Calculated density and volume per atom for crystals of three elements

None of the values in this table are measured. The density and volume per atom of these 9 crystals of three elements come from PBE calculations carried out in CP2K 2026.2. Unlike the other columns, the mean atomic mass needs no calculation, since the formula alone fixes it. Keep in mind that PBE tends to give slightly larger volumes than measured, which makes the densities slightly too low.

```
crystal   structure  density (g/cm³)  mean atomic mass (u)  volume per atom (Å³)
LiGe2N3      Cmc2_1            4.698                 32.37                11.443
WSn3O8           P2            6.870                 55.66                13.453
MgZnO2       P4/mmm            5.030                 30.42                10.043
YGaN2        P4/mmm            5.981                 46.66                12.955
Zn5TeS4         R3m            4.392                 58.27                22.033
SiGe2Sn        P3m1            4.657                 73.01                26.035
CoIr2Si6      P-3m1            7.684                 67.99                14.693
ZrTiSi2      Pmc2_1            4.938                 48.82                16.417
TaNbO4       Pmn2_1            7.774                 56.31                12.028
```

Of all the crystals listed, SiGe2Sn has the largest volume per atom (26.035 Å³) and MgZnO2 the smallest (10.043 Å³). A higher mean atomic mass usually goes with a larger volume per atom in this table. This is a tendency, and it has exceptions. The tendency does not hold everywhere. Take TaNbO4 and ZrTiSi2: TaNbO4 has the higher mean atomic mass, 56.31 u against 48.82 u, but its volume per atom of 12.028 Å³ is smaller than the 16.417 Å³ of ZrTiSi2. If we split the table, the 3 crystals that contain oxygen average 11.841 Å³ in volume per atom, and the rest average 17.263 Å³.